# Maximum gap near the Fermi level and maximum atomic spin moment of point defects in crystals that contain tungsten

Calculations with r2SCAN, run in VASP 6.6.1, gave the maximum gap near the Fermi level and maximum atomic spin moment of 8 point defects in crystals that contain tungsten, which are listed in the table. Structural relaxation had been carried out earlier with PBE, and the relaxed structures were used as given.

\begin{tabular}{lrrrr}
\hline
crystal & crystal structure & defect & max. gap near the Fermi level (eV) & max. spin moment of an atom (μB) \\
\hline
Na2WO4 & spinel & V-doped, cell of 28 atoms & 3.8 & 0.24 \\
WMoO6 & P4mm & O interstitial, cell of 33 atoms & 1.0 & 1.50 \\
TiWO5 & Pmc2\_1 & O vacancy (site 5 of 5), cell of 27 atoms & 2.3 & 0.58 \\
WMoPb2O8 & I-4 & In-doped, cell of 24 atoms & 1.5 & 0.44 \\
W3MoO12 & P4 & W vacancy (site 2 of 3), cell of 31 atoms & 0.4 & 1.37 \\
W2MoSe3S3 & – & 16.7\% I, sheet & 1.1 & 0.67 \\
Ca2WMoO8 & I-4 & Y-doped, cell of 24 atoms & 3.6 & 0.37 \\
HfWO5 & Pmma & W vacancy, cell of 27 atoms & 0.5 & 0.96 \\
\hline
\end{tabular}

The maximum gap near the Fermi level ranged from 0.4 eV for the W vacancy in W3MoO12 to 3.8 eV for V-doped Na2WO4, so these two crystals had the smallest and the largest maximum gap near the Fermi level in the set. On the whole, the maximum atomic spin moment was smaller where the maximum gap near the Fermi level was larger, although the tendency was not strict. The tendency did not hold for the O interstitial in WMoO6 and the W vacancy in W3MoO12. Although the maximum gap near the Fermi level of the O interstitial in WMoO6 was larger (1.0 eV, compared with 0.4 eV), its maximum atomic spin moment came out larger (1.50 μB, compared with 1.37 μB).